Zirconium vacancies and their outward shift of the neighbours and maximum shift of a host atom

The outward shift of the neighbours and maximum shift of a host atom in this table came from SevenNet-0 calculations run in SevenNet 0.13.0, one for each of the 11 zirconium vacancies.

```
crystal    crystal structure                                                               defect  mean outward shift of neighbours (Å)  max. shift of a host atom (Å)
ZrN                   I4/mmm  Zr vacancy, −3% biaxial strain in the (001) plane, cell of 31 atoms                                 0.052                          0.125
ZrTiSi4                 Amm2                                         Zr vacancy, cell of 29 atoms                                −0.104                          0.266
BaZrO3      cubic perovskite                                         Zr vacancy, cell of 39 atoms                                 0.070                          0.170
Zr2HfTiO8              P-42m                                         Zr vacancy, cell of 23 atoms                                 0.211                          0.314
Zr3SiO8                 Cmmm                           Zr vacancy (site 1 of 2), cell of 23 atoms                                 0.165                          0.268
ZrSi4GeN8               C2/m                                         Zr vacancy, cell of 55 atoms                                −0.092                          0.165
ZrSi2                   Cmcm                                         Zr vacancy, cell of 53 atoms                                −0.171                          0.330
Zr2N                P4_2/mnm                                         Zr vacancy, cell of 23 atoms                                 0.162                          0.192
Zr3Hf2N5                C2/m                           Zr vacancy (site 1 of 2), cell of 29 atoms                                 0.089                          0.106
ZrOs2               P6_3/mmc                                         Zr vacancy, cell of 35 atoms                                −0.026                          0.215
ZrHfO4                    Pc                                         Zr vacancy, cell of 23 atoms                                 0.243                          0.803
```

Put side by side, maximum shift of a host atom and outward shift of the neighbours showed no clear relation for these crystals. The 4 crystals that contain oxygen had a mean outward shift of the neighbours of 0.172 Å, compared with −0.013 Å for the others.